### Data brief: elastic constant C12 and mean nearest-neighbour distance of crystals that contain indium

Calculations with SevenNet-l3i5 in SevenNet gave the elastic constant C12 and mean nearest-neighbour distance of 12 crystals that contain indium, which are listed in the table.

```
crystal,structure,C12 (GPa),mean nearest-neighbour distance (Å)
Al3InSb3As,R3m,34.7,2.651
InCoO3,cubic perovskite,222.0,2.009
Al2GaInSe6,R3,59.2,2.548
ScInO3,cubic perovskite,79.0,2.202
GaIn3O6,R-3,115.1,2.084
In4P3N,P-43m,47.4,2.371
InAlN2,P3m1,110.2,1.974
In2AsN,P-4m2,53.6,2.339
Ba2NbInO6,P4/mmm,80.8,2.215
MnGaInO4,R3m,102.2,2.038
Zn2AlInP2S2,R3m,40.3,2.377
Ga5InAs6,P31m,37.2,2.504
```

The elastic constant C12 mostly fell as the mean nearest-neighbour distance rose across the table. Against this, Al2GaInSe6 had a larger mean nearest-neighbour distance than In4P3N (2.548 Å and 2.371 Å), while its elastic constant C12 was higher (59.2 GPa and 47.4 GPa). Of all entries, Al3InSb3As gave the largest mean nearest-neighbour distance (2.651 Å) and InAlN2 the smallest (1.974 Å).